# Calculated band gap, density, static permittivity and lattice thermal conductivity at 300 K of crystals that contain tellurium

This table reports calculated band gap, density, static permittivity and lattice thermal conductivity at 300 K for 12 crystals that contain tellurium. The calculations were made with PBEsol in VASP. Measured band gaps are usually larger than those calculated with PBEsol.

```
crystal,band gap (eV),density (g/cm³),static relative permittivity,lattice thermal conductivity at 300 K (W/(m K))
Mg3Te2S (I-4m2),2.0,3.406,7.89,5.9
Be4TeSe3 (P-43m),1.9,4.573,8.10,55.2
Be2TeSe (P-4m2),1.7,4.794,8.35,53.7
Be4Te3Se (P-43m),1.8,4.979,8.48,49.1
Be4Te3Se (P-4m2),1.7,4.978,8.53,44.9
MgCdTe2 (Pmc2_1),1.5,4.811,9.40,3.8
MgCdTe2 (P-4m2),1.4,4.814,9.51,5.0
SrTe (rock salt),1.6,4.939,11.50,9.2
KLiMgTe2 (I-4m2),2.1,3.596,11.59,0.9
Sr2CaTe3 (P-3m1),1.5,4.799,11.86,5.8
KLiZnTe2 (I-4m2),1.5,4.400,12.65,1.1
KLaTe2 (R-3m),1.5,4.772,12.97,2.3
```

A higher lattice thermal conductivity at 300 K usually goes with a lower static permittivity in this table. The tendency does not hold for Be4Te3Se (P-43m) and Mg3Te2S. The lattice thermal conductivity at 300 K is 49.1 W/(m K) for Be4Te3Se (P-43m) and 5.9 W/(m K) for Mg3Te2S, so it is higher for Be4Te3Se (P-43m), whereas the static permittivity of Be4Te3Se (P-43m) (8.48) is higher than that of Mg3Te2S (7.89). Another case I found runs against the trend as well. For SrTe the lattice thermal conductivity at 300 K is 9.2 W/(m K) and for MgCdTe2 (Pmc2_1) it is 3.8 W/(m K), so SrTe has the higher lattice thermal conductivity at 300 K. Even so, the static permittivity of SrTe, 11.50, is higher than that of MgCdTe2 (Pmc2_1), 9.40. Taking the 3 crystals that contain potassium as a group, I obtain a mean static permittivity of 12.40, against 9.29 for all other entries.